For 9 crystals that contain titanium, the table gives longitudinal speed of sound, shear modulus, bulk modulus and mean nearest-neighbour distance as calculated with MACE-MPA-0 in MACE.

```json
[
  {"crystal": "Ti3Ta2WSi2 (Pm)", "longitudinal speed of sound (km/s)": 4.737, "shear modulus (GPa)": 48, "bulk modulus (GPa)": 154.78, "mean nearest-neighbour distance (Å)": 2.61},
  {"crystal": "TiOsAs (P31m)", "longitudinal speed of sound (km/s)": 5.246, "shear modulus (GPa)": 77, "bulk modulus (GPa)": 208.23, "mean nearest-neighbour distance (Å)": 2.56},
  {"crystal": "HfTiTa2Si4 (R3m)", "longitudinal speed of sound (km/s)": 4.996, "shear modulus (GPa)": 70, "bulk modulus (GPa)": 120.83, "mean nearest-neighbour distance (Å)": 2.55},
  {"crystal": "Ti2SiGe (Pmn2_1)", "longitudinal speed of sound (km/s)": 6.852, "shear modulus (GPa)": 77, "bulk modulus (GPa)": 146.34, "mean nearest-neighbour distance (Å)": 2.51},
  {"crystal": "ZrTiPb2O6 (P4/mmm)", "longitudinal speed of sound (km/s)": 5.872, "shear modulus (GPa)": 79, "bulk modulus (GPa)": 166.24, "mean nearest-neighbour distance (Å)": 2.18},
  {"crystal": "ZrTiMo2N4 (P3m1)", "longitudinal speed of sound (km/s)": 8.320, "shear modulus (GPa)": 151, "bulk modulus (GPa)": 325.81, "mean nearest-neighbour distance (Å)": 2.17},
  {"crystal": "BaSrTi2O6 (Fm-3m)", "longitudinal speed of sound (km/s)": 7.630, "shear modulus (GPa)": 107, "bulk modulus (GPa)": 174.04, "mean nearest-neighbour distance (Å)": 2.16},
  {"crystal": "HfTi3NbN5 (Imm2)", "longitudinal speed of sound (km/s)": 7.400, "shear modulus (GPa)": 128, "bulk modulus (GPa)": 256.47, "mean nearest-neighbour distance (Å)": 2.13},
  {"crystal": "Sr2TiRuO6 (P4/mbm)", "longitudinal speed of sound (km/s)": 6.638, "shear modulus (GPa)": 66, "bulk modulus (GPa)": 159.46, "mean nearest-neighbour distance (Å)": 2.11}
]
```

The bulk modulus mostly rises with the shear modulus: a higher shear modulus tends to mean a higher bulk modulus. Compare HfTiTa2Si4 with Ti3Ta2WSi2: shear modulus 70 GPa against 48 GPa, bulk modulus 120.83 GPa against 154.78 GPa. The shear modulus of HfTiTa2Si4 is higher, and still its bulk modulus is lower. The tendency also fails for Ti2SiGe and Sr2TiRuO6: with 77 GPa against 66 GPa, Ti2SiGe has a higher shear modulus, while its bulk modulus of 146.34 GPa is lower than Sr2TiRuO6's 159.46 GPa. At 325.81 GPa, the bulk modulus of ZrTiMo2N4 is the highest in the table. At 120.83 GPa, that of HfTiTa2Si4 is the lowest.

Such calculations leave open whether all of these crystals can be made. Several exist only on paper.